# Band gap, electron affinity and ionisation energy: values for films with (110) faces

The following entries cover 14 films with (110) faces. Their band gap, electron affinity and ionisation energy are calculated values, obtained with HSE06@PBE in GPAW. The crystal structures had previously been relaxed with PBE.

| crystal | crystal structure | film | band gap (eV) | electron affinity (eV) | ionisation energy (eV) |
|---|---|---|---|---|---|
| SiGeO4(110) | C222_1 | 10.1 Å | 5.67 | 4.072 | 9.7 |
| CsRbPtCl6(110) | F-43m | 3.7 Å | 3.71 | 4.038 | 7.8 |
| Si2N2O(110) | Cmc2_1 | 14.2 Å | 5.18 | 2.516 | 7.7 |
| Ge2N2O(110) | Imm2 | 5.9 Å | 2.57 | 4.752 | 7.3 |
| Y2Si2SeO6(110) | – | 11 Å, Se at the surface | 5.03 | 2.183 | 7.2 |
| NbNO(110) | I4_1md | 9.7 Å | 3.05 | 3.985 | 7.0 |
| GaN(110) | zinc blende | 8.0 Å | 2.55 | 4.059 | 6.6 |
| MgSnP2(110) | I-42d | 8.4 Å | 1.80 | 4.101 | 5.9 |
| NaC(110) | I4_1/acd | 7.2 Å | 4.56 | 1.300 | 5.9 |
| Ga2InP3(110) | Cmc2_1 | 11.7 Å | 2.18 | 3.542 | 5.7 |
| SnPbO2(110) | Imma | 7.9 Å | 2.08 | 3.037 | 5.1 |
| K3GaP2(110) | C2/c | 14.6 Å | 1.77 | 2.167 | 3.9 |
| CaMgGe(110) | half-Heusler | 19.2 Å | 1.14 | 2.759 | 3.9 |
| CsAu(110) | CsCl type | 15.5 Å | 1.54 | 2.357 | 3.9 |

A larger band gap generally goes with a higher ionisation energy in this table, with some exceptions. Compared with Ge2N2O(110), NaC(110) has the larger band gap (4.56 eV against 2.57 eV) and yet the lower ionisation energy (5.9 eV against 7.3 eV). Averaged over the 3 crystals that contain silicon, the band gap is 5.29 eV. The remaining crystals average 2.45 eV.